# Films that contain manganese and their calculated mean nearest-neighbour distance, work function and density of states near the Fermi level

We list below the mean nearest-neighbour distance, work function and density of states near the Fermi level of 16 films that contain manganese. None of these numbers is measured: all come from PBE calculations run in Quantum ESPRESSO 7.5.

```
crystal        crystal structure    film  mean nearest-neighbour distance (Å)  work function (eV)  DOS within 0.2 eV of the Fermi level (states/eV per atom)
MnAlNi(11-20)           P6_3/mmc   6.2 Å                                2.444                4.71                                                        0.9
MnMo(100)                   Cmmm  10.9 Å                                2.545                3.77                                                        0.9
VMnBi2(11-20)              P-3m1   6.3 Å                                2.772                4.25                                                        0.9
Mn3Zn2Al(110)             P4/mmm   3.9 Å                                2.618                4.26                                                        0.9
CaMn2Pb2(100)             I4/mmm   9.0 Å                                2.912                3.81                                                        0.9
MnCoSb(110)         half-Heusler   4.1 Å                                2.350                4.44                                                        0.9
MnP(001)                    Pnma   5.8 Å                                2.278                5.05                                                        0.8
ZrMnInAu(110)               P4mm   9.8 Å                                2.765                4.01                                                        0.8
MnO2(001)                 rutile   4.3 Å                                1.807                5.40                                                        0.7
MnPtSb(110)         half-Heusler   4.4 Å                                2.568                4.41                                                        0.7
MnGaNiAg(110)               P4mm   8.1 Å                                2.523                4.36                                                        0.7
MnInNi2(110)             Heusler   4.3 Å                                2.510                4.33                                                        0.7
MnAlCoCu(110)               P4mm   6.3 Å                                2.473                4.58                                                        0.6
MnZn3(111)            Cu3Au type   4.4 Å                                2.598                4.29                                                        0.6
MnCoB2(100)               Pmn2_1   4.5 Å                                1.946                4.98                                                        0.5
MnNiAs(110)         half-Heusler  10.0 Å                                2.401                4.45                                                        0.4
```

If we compare two crystals, the one with the larger work function will in most cases have the smaller mean nearest-neighbour distance. One exception: VMnBi2(11-20) has a larger work function than MnMo(100) (4.25 eV against 3.77 eV), while its mean nearest-neighbour distance is larger (2.772 Å against 2.545 Å).